# Table of volume per atom, bulk modulus, density and minimum optical phonon frequency for crystals of space group C2/m

The table lists the volume per atom, bulk modulus, density and minimum optical phonon frequency of 11 crystals of space group C2/m, calculated with MACE-MPA-0 in MACE.

| crystal | volume per atom (Å³) | bulk modulus (GPa) | density (g/cm³) | min. optical phonon at Γ (cm⁻¹) |
|---|---|---|---|---|
| SrLaGa8 | 21.3 | 47.82 | 6.1 | 25.79 |
| V3Ni8Mo | 11.7 | 222.54 | 8.5 | 96.42 |
| SnPb5Te6 | 35.0 | 38.12 | 7.6 | 24.78 |
| Ta2Nb5P7 | 15.9 | 139.68 | 7.8 | -107.85 |
| Al6Au5Pd | 17.0 | 87.67 | 10.2 | -78.42 |
| Ta2Cr2CN3 | 9.5 | 194.53 | 11.4 | 89.85 |
| Al6Co | 14.8 | 103.10 | 3.5 | 15.71 |
| CoPd5 | 14.9 | 154.30 | 11.0 | 73.52 |
| TaNb4P5 | 16.1 | 146.69 | 7.3 | -123.52 |
| Zr2Ta5C7 | 11.6 | 352.53 | 11.9 | 98.55 |
| VPt4Mo | 15.1 | 268.15 | 17.0 | 73.57 |

Sorted by volume per atom, the crystals fall roughly into the reverse order by bulk modulus. A larger volume per atom usually comes with a lower bulk modulus. TaNb4P5 and Al6Co run against this tendency. Although the volume per atom of TaNb4P5 is larger, 16.1 Å³ as against 14.8 Å³, its bulk modulus (146.69 GPa) is higher than that of Al6Co (103.10 GPa). Although the volume per atom of V3Ni8Mo (11.7 Å³) is close to that of Zr2Ta5C7 (11.6 Å³), the bulk modulus of V3Ni8Mo is 222.54 GPa, clearly different from the 352.53 GPa of Zr2Ta5C7. Negative entries in the phonon table stand for imaginary frequencies, which indicate that the structure is unstable in the given form.